ABINIT was used with LDA to calculate formation energy and Fermi velocity. The calculations cover 7 crystals that contain bismuth. The table below gives the results. Mean atomic masses are taken from the chemical formulas. They are not outputs of the calculations.

```
crystal	structure	formation energy (eV/atom)	mean atomic mass (u)	mean Fermi velocity (×10⁵ m/s)
MgAgBi	half-Heusler	-0.1710	113.72	8.5
BiSb	wurtzite	0.1788	165.37	3.1
LiMgBi	half-Heusler	-0.3279	80.08	6.7
MgCuBi	half-Heusler	-0.1444	98.94	8.0
InIrBi	half-Heusler	-0.0266	172.01	7.0
BiSb	zinc blende	0.3353	165.37	5.8
MgPdBi	half-Heusler	-0.5000	113.23	8.7
```

For MgPdBi, the Fermi velocity is 8.7 ×10⁵ m/s. No other crystal in the table reaches this value. At the other end, BiSb (wurtzite) has the lowest Fermi velocity, 3.1 ×10⁵ m/s. Sorting by formation energy gives a rough picture of the Fermi velocity. Crystals with a higher formation energy mostly have a lower Fermi velocity. Compare MgCuBi with LiMgBi. The formation energy is -0.1444 eV/atom for MgCuBi and -0.3279 eV/atom for LiMgBi, so it is higher for MgCuBi. The Fermi velocity is 8.0 ×10⁵ m/s for MgCuBi and 6.7 ×10⁵ m/s for LiMgBi, which is higher for MgCuBi. Averaged over the 4 crystals that contain magnesium, the Fermi velocity is 8.0 ×10⁵ m/s. Averaged over the others, it is 5.3 ×10⁵ m/s.